This table contains 6 crystals of space group Pmma that contain aluminium. Their mean nearest-neighbour distance, density and band gap were computed with LDA in CP2K.

```
crystal  mean nearest-neighbour distance (Å)  density (g/cm³)  band gap (eV)
AlBSb2                                2.2337            4.706           0.00
InAlN2                                1.8464            4.360           0.79
GaAlN2                                1.7926            3.512           1.67
AlBN2                                 1.5276            2.437           2.51
AlBP2                                 1.9491            2.276           0.00
MgAl                                  2.9209            2.272           0.00
```

The 3 crystals that contain nitrogen have a mean band gap of 1.66 eV, against 0.00 eV for the remaining ones. As a rule, crystals whose mean nearest-neighbour distance is larger have a smaller band gap. Band gaps calculated with LDA are usually smaller than measured ones. Volumes calculated with LDA are usually slightly smaller than measured ones, and densities are accordingly slightly too high.